For 11 crystals of two elements, I computed the band gaps with VASP at the HSE03 level, and the results are collected in the following table. The structures used here had previously been relaxed with PBEsol. The column of mean atomic masses is derived from the formulas alone.

| crystal | structure | mean atomic mass (u) | band gap (eV) |
|---|---|---|---|
| CuBr | rock salt | 71.7 | 1.7 |
| Ge11Sn | P3m1 | 76.5 | 0.0 |
| FeO | I4/mmm | 35.9 | 0.0 |
| NaAs | P2_12_12_1 | 49.0 | 1.0 |
| GaSb | zinc blende | 95.7 | 0.8 |
| FeCu | P4/mmm | 59.7 | 0.0 |
| HgSe | rock salt | 139.8 | 0.0 |
| GeO2 | I4_1/amd | 34.9 | 4.0 |
| AlMo3 | Fm-3m | 78.7 | 0.0 |
| In2Te5 | I4/m | 123.9 | 1.2 |
| La2O3 | P-3m1 | 65.2 | 5.1 |

In this table, the mean atomic mass and the band gap show no clear relation to each other. Crystals that contain oxygen, of which there are 3, average 3.0 eV in band gap, while the others average 0.6 eV.